### Mean nearest-neighbour distance and formation energy of crystals of space group R3m

The mean nearest-neighbour distance and formation energy listed here for 11 crystals of space group R3m are calculated values. We obtained them with LDA in VASP 6.6.1. The mean atomic mass in the table is not a result of the calculations. It follows directly from the formula.

| crystal | mean nearest-neighbour distance (Å) | formation energy (eV/atom) | mean atomic mass (u) |
|---|---|---|---|
| CoSnSb2 | 2.503 | 0.243 | 105.3 |
| MnZnTe2 | 2.618 | 0.027 | 93.9 |
| ZnCdSe2 | 2.464 | -0.574 | 83.9 |
| Cd2AsBr | 2.596 | -0.335 | 94.9 |
| BeSnAs2 | 2.359 | -0.089 | 69.4 |
| YAlAsP | 2.496 | -0.618 | 55.4 |
| TiMoCN | 2.099 | -0.979 | 42.5 |
| Zn2AsBr | 2.402 | -0.385 | 71.4 |
| Hg2AsBr | 2.616 | -0.182 | 139.0 |
| AlInCdO4 | 1.980 | -2.231 | 45.5 |
| AlBPN | 1.755 | -0.935 | 20.7 |

The highest formation energy here is that of CoSnSb2, 0.243 eV/atom, and the lowest is that of AlInCdO4, -2.231 eV/atom. As a rule, the formation energy is higher where the mean atomic mass is higher. This is a tendency, not a strict law. ZnCdSe2 and BeSnAs2 are an example where the tendency fails: the mean atomic mass of ZnCdSe2 is higher (83.9 u against 69.4 u), and still its formation energy, -0.574 eV/atom, is lower than the -0.089 eV/atom found for BeSnAs2. Likewise, the mean atomic mass of Hg2AsBr (139.0 u) is higher than the mean atomic mass of MnZnTe2 (93.9 u), whereas the formation energy of Hg2AsBr (-0.182 eV/atom) is lower than that of MnZnTe2 (0.027 eV/atom). Moving one element down a group of the periodic table while keeping the rest fixed gives Zn2AsBr -0.385 eV/atom, Cd2AsBr -0.335 eV/atom, Hg2AsBr -0.182 eV/atom. The formation energy grows at every step. Averaging the formation energy over the 3 crystals that contain aluminium gives -1.261 eV/atom. The same average over the other crystals gives -0.284 eV/atom.